Notes on outward shift of the neighbours and maximum shift of a host atom of point defects in crystals that contain sulfur

For 9 point defects in crystals that contain sulfur I calculated the outward shift of the neighbours and maximum shift of a host atom with PBEsol, using VASP 6.6.1. The results are in the table.

```
crystal     crystal structure                                                      defect  mean outward shift of neighbours (Å)  max. shift of a host atom (Å)
TaPbS2               P6_3/mmc                                Pb vacancy, cell of 31 atoms                                 -0.10                          0.790
Cd4TeSeS2                  Pm                         Cd-on-Te antisite, cell of 32 atoms                                 -0.03                          0.756
Ga2CS                     R3m                  Ga vacancy (4-fold site), cell of 27 atoms                                  0.34                          0.344
Li4SO3                   P3m1                   O vacancy (site 1 of 3), cell of 31 atoms                                 -0.25                          0.249
ZnHgS2                    R3m                         Zn-on-Hg antisite, cell of 28 atoms                                 -0.18                          0.211
Zn2SeS                    R3m         Zn vacancy (next to 3 S and 1 Se), cell of 27 atoms                                 -0.06                          0.180
Bi2SO2                 I4/mmm                                Bi vacancy, cell of 24 atoms                                  0.12                          0.144
TiSn3Se4S4               C2/m  Se-on-Sn antisite (next to 2 S and 4 Se), cell of 24 atoms                                 -0.06                          0.078
Mg3Zn5S8                   Pm                  Zn vacancy (site 5 of 5), cell of 31 atoms                                  0.01                          0.073
```

The Pb vacancy in TaPbS2 has the largest maximum shift of a host atom in the table, 0.790 Å, and the Zn vacancy in Mg3Zn5S8 has the smallest maximum shift of a host atom, 0.073 Å. Set side by side, the maximum shifts of a host atom and outward shifts of the neighbours of these crystals show no clear pattern. Averaged over the 3 crystals that contain zinc, the maximum shift of a host atom is 0.155 Å. For the rest it is 0.394 Å.